# Change in volume per atom and distance to the site's neighbours of point defects in crystals that contain germanium

Listed here are 10 point defects in crystals that contain germanium, each with its change in volume per atom and distance to the site's neighbours as calculated in tblite at the GFN1-xTB level.

| crystal | crystal structure | defect | change in volume (%) | mean distance to neighbours (Å) |
|---|---|---|---|---|
| Si5Ge7 | Cm | 10% P | -1.0 | 2.45 |
| Si3Ge3Sn2 | Cm | 12.5% As | -1.2 | 2.55 |
| Ge7C | P-43m | O-doped, cell of 32 atoms | 1.3 | 2.63 |
| Ge | diamond | 6.25% As | -0.3 | 2.58 |
| Si4Ge7Sn | P3m1 | As-doped, cell of 36 atoms | 0.2 | 2.55 |
| SiGe5Sn4 | Imm2 | 5% Sb | 0.0 | 2.64 |
| Si2Ge3Sn | Cm | P-doped, cell of 36 atoms | -1.3 | 2.41 |
| SiGe2Sn | P-4m2 | Ga-doped, cell of 32 atoms | -0.4 | 2.52 |
| Ge3Sn | P3m1 | 11.1% Sb | 0.1 | 2.64 |
| SiGe | Amm2 | 25% Sb, +1.5% biaxial strain in the (10-10) plane | 5.9 | 2.63 |

- As a rule of thumb for this table, a larger distance to the site's neighbours goes along with a larger change in volume per atom, though not in every case.
- One exception to this is SiGe5Sn4 with 5% Sb, which has a larger distance to the site's neighbours than O-doped Ge7C (2.64 Å against 2.63 Å), yet its change in volume per atom of 0.0 % is smaller than the 1.3 % of O-doped Ge7C.
- The same happens with Ge3Sn with 11.1% Sb and SiGe with 25% Sb: although the distance to the site's neighbours of Ge3Sn with 11.1% Sb is larger (2.64 Å compared with 2.63 Å), the change in volume per atom of Ge3Sn with 11.1% Sb is smaller, at 0.1 % against 5.9 % for SiGe with 25% Sb.
- For the 7 crystals that contain silicon, the distance to the site's neighbours averages 2.54 Å, whereas the other crystals come to 2.62 Å on average.